## Sheets that contain antimony, ionisation energy, band gap and electron affinity

Calculated ionisation energy, band gap and electron affinity for 9 sheets that contain antimony (r2SCAN, VASP 6.6.1). The crystal structures used here come from relaxations done with PBEsol.

| crystal | ionisation energy (eV) | band gap (eV) | electron affinity (eV) |
|---|---|---|---|
| Bi4Sb2S9 | 6.08 | 0.95 | 5.13 |
| BiSbS3 | 6.04 | 1.00 | 5.04 |
| BiSb3Se6 | 5.63 | 0.83 | 4.80 |
| GeSnSb4Te4Se4 | 4.94 | 0.34 | 4.59 |
| ScSb3Te3Se3 | 5.28 | 0.85 | 4.43 |
| BiSbCl6 | 7.33 | 3.18 | 4.14 |
| BiSbBr6 | 6.94 | 2.88 | 4.05 |
| Sb2PICl2 | 5.16 | 1.20 | 3.97 |
| BiSbI6 | 6.38 | 2.60 | 3.77 |

BiSbCl6 has the largest band gap, at 3.18 eV. GeSnSb4Te4Se4 has the smallest, at 0.34 eV. On the whole, crystals with a larger band gap also have a higher ionisation energy, though not without exception. Compare Sb2PICl2 with Bi4Sb2S9: Sb2PICl2 has the larger band gap (1.20 eV against 0.95 eV) but the lower ionisation energy (5.16 eV against 6.08 eV). Taking only the 3 crystals that contain selenium gives a mean band gap of 0.67 eV. All other entries give 1.97 eV.